## Crystals that contain lithium: maximum zone-centre phonon frequency without LO shift and minimum direct gap

Below, the table shows the maximum zone-centre phonon frequency without LO shift and minimum direct gap of 14 crystals that contain lithium, as we calculate them with PBEsol in VASP.

| crystal | structure | max. phonon at Γ, no LO shift (cm⁻¹) | minimum direct gap (eV) |
|---|---|---|---|
| LiSiBO4 | I-4 | 976.16 | 6.963 |
| CaLiF3 | cubic perovskite | 595.72 | 6.650 |
| Li2TiO3 | Immm | 616.36 | 2.396 |
| KLiTa2O6 | Pmm2 | 861.60 | 2.243 |
| LiAuF6 | R-3 | 621.31 | 2.046 |
| NaLiS2 | C2/m | 463.00 | 1.643 |
| Li3P | P6/mmm | 549.52 | 1.462 |
| Na7LiO4 | C2/m | 792.97 | 1.308 |
| LiScTe2 | R-3m | 264.45 | 1.096 |
| LiZnPTe4 | I-4 | 353.31 | 1.067 |
| LiInSe2 | I4_1/amd | 209.99 | 0.973 |
| Li4PbSe2I2 | P4/mmm | 433.98 | 0.791 |
| KLiSnN2 | P-4m2 | 554.41 | 0.726 |
| Li2TlSb | Heusler | 241.70 | 0.179 |

Crystals with a higher maximum zone-centre phonon frequency without LO shift tend to have a larger minimum direct gap as well. Compared with LiScTe2, KLiSnN2 goes against the trend. It has a higher maximum zone-centre phonon frequency without LO shift, 554.41 cm⁻¹ instead of 264.45 cm⁻¹, and still its minimum direct gap of 0.726 eV is smaller than the 1.096 eV of LiScTe2.